For 13 crystals that contain indium, the minimum direct gaps were calculated with HSE06@PBE using GPAW, and the results are collected in the following table. Prior to the calculations reported here, each structure was relaxed with LDA. The mean atomic mass follows from the chemical formula alone and is not a result of the calculations.

```
crystal     structure  mean atomic mass (u)  minimum direct gap (eV)
GaInO3            R-3                    47                     3.72
GaIn7As2P6         Pm                    76                     1.30
AlGa6InAs8      I-42m                    72                     1.45
AgInTe2         I-42d                   119                     0.96
AlGa2InS6          R3                    47                     2.32
Ga2InP3            Cc                    58                     2.38
NaInF4           R-3m                    36                     6.98
InHO2            Pnnm                    37                     3.79
AlGaIn2O6       P-6m2                    42                     4.06
In4AsP3          Pmm2                    78                     1.18
Al3InN4         Pm-3m                    31                     4.73
In2Cd3SnO8         Cm                    58                     1.66
AlInAsP            Pm                    62                     1.80
```

NaInF4 has the largest minimum direct gap in the table, 6.98 eV, and AgInTe2 the smallest minimum direct gap, 0.96 eV. In most cases, a crystal with a larger minimum direct gap has a lower mean atomic mass. Ga2InP3 and AlGa2InS6 run against this tendency: the minimum direct gap of Ga2InP3 is larger (2.38 eV against 2.32 eV), yet its mean atomic mass is higher (58 u against 47 u). Taken on their own, the 4 crystals that contain arsenic give a mean minimum direct gap of 1.43 eV, against 3.40 eV for the rest.